For 12 crystals of space group P6_3/mmc, we calculated the density and mean nearest-neighbour distance with PET-MAD-S 1.6, using UPET. The results are collected in the table below. Unlike the other columns, the mean atomic mass is fixed by the formula and was not calculated.

```
crystal  mean atomic mass (u)  density (g/cm³)  mean nearest-neighbour distance (Å)
CsZrBr3                  92.8             4.65                                 2.98
K3Sb                     59.8             2.29                                 3.56
NaBi3                   162.5             8.98                                 3.39
Ti3In                    64.6             5.97                                 2.94
Rb3Sb                    94.5             3.16                                 3.72
Cs3Sb                   130.1             3.86                                 3.86
CuTe                     95.6             6.35                                 2.54
K2CO3                    23.0             2.35                                 1.79
Li2Ga                    27.9             2.92                                 2.63
ScTe                     86.3             5.64                                 2.92
Nb3C2                    60.5             7.46                                 2.18
AlN                      20.5             3.47                                 1.91
```

As a rule, though not without exceptions, the crystals with the higher mean atomic masses also show the larger mean nearest-neighbour distances. Compared with K3Sb, CuTe has a higher mean atomic mass (95.6 u versus 59.8 u) but a mean nearest-neighbour distance that is smaller (2.54 Å versus 3.56 Å), contrary to the general tendency. Of all entries, Cs3Sb shows the largest mean nearest-neighbour distance and K2CO3 the smallest, at 3.86 Å and 1.79 Å respectively. In the series K3Sb 3.56 Å, Rb3Sb 3.72 Å, Cs3Sb 3.86 Å, only one element changes, moving down a group of the periodic table, and the mean nearest-neighbour distance rises at each step. The mean atomic mass hardly distinguishes K3Sb from Nb3C2, with 59.8 u and 60.5 u. Their mean nearest-neighbour distances, however, are 3.56 Å and 2.18 Å.